**Calculated distance to the site's neighbours and substitution energy of magnesium-doped crystals**

For 12 magnesium-doped crystals, the distance to the site's neighbours and substitution energy were calculated with PBEsol in the unnamed code and are given below.

| crystal | crystal structure | defect | mean distance to neighbours (Å) | substitution energy (eV) |
|---|---|---|---|---|
| Al2GaN3 | P3m1 | Mg-doped, cell of 48 atoms | 2.03 | 3.2 |
| Hf2Mn | Fd-3m | Mg-doped, cell of 24 atoms | 2.92 | 1.7 |
| LiGeBO4 | I-4 | Mg-doped, −1.2% biaxial strain in the (001) plane, cell of 56 atoms | 1.98 | 1.7 |
| Pd5GeSn | P4/mmm | Mg-doped, cell of 28 atoms | 2.81 | 0.1 |
| Ni | fcc | Mg-doped, cell of 27 atoms | 2.49 | 0.0 |
| Be3P2 | Ia-3 | Mg-doped, cell of 40 atoms | 2.44 | 0.0 |
| In2SbAs | P-4m2 | Mg-doped, cell of 32 atoms | 2.69 | -0.1 |
| ZnTe | wurtzite | Mg-doped, cell of 36 atoms | 2.75 | -0.7 |
| CoAg | R-3m | Mg-doped, cell of 32 atoms | 2.68 | -0.9 |
| LiCr3O8 | Pnnm | Mg-doped, cell of 48 atoms | 2.08 | -1.2 |
| PbS | rock salt | Mg-doped, cell of 32 atoms | 2.75 | -1.3 |
| ZnCdO2 | P-4m2 | Mg-doped, cell of 32 atoms | 1.98 | -2.4 |

There is no clear relation between distance to the site's neighbours and substitution energy in this table.

The defects are neutral, and their energies are for atoms exchanged with the pure elements.